**Cadmium-doped crystals: density of states near the Fermi level and substitution energy**

Below are density of states near the Fermi level and substitution energy of 6 cadmium-doped crystals. The values come from r2SCAN calculations run in VASP.

```
crystal	crystal structure	defect	DOS within 0.4 eV of the Fermi level (states/eV per atom)	substitution energy (eV)
In	I4/mmm	Cd-doped, cell of 27 atoms	0.419	0.132
Ag2O	CdI2 type	Cd-doped, cell of 27 atoms	0.490	-1.585
AgPd2Sn	P4/mmm	Cd-doped, cell of 32 atoms	0.453	0.516
MoP2	Cmc2_1	Cd-doped, cell of 36 atoms	0.222	4.326
NbN	WC type	Cd-doped, cell of 36 atoms	0.205	5.378
AlNi	CsCl type	Cd-doped, cell of 32 atoms	0.390	2.755
```

A higher density of states near the Fermi level generally goes with a lower substitution energy, though not in every case. The tendency does not hold for Cd-doped AgPd2Sn and Cd-doped In. Despite a higher density of states near the Fermi level (0.453 states/eV per atom against 0.419 states/eV per atom), Cd-doped AgPd2Sn has a higher substitution energy, 0.516 eV against 0.132 eV.

The defect energies are for neutral defects, with atoms exchanged with the pure elements.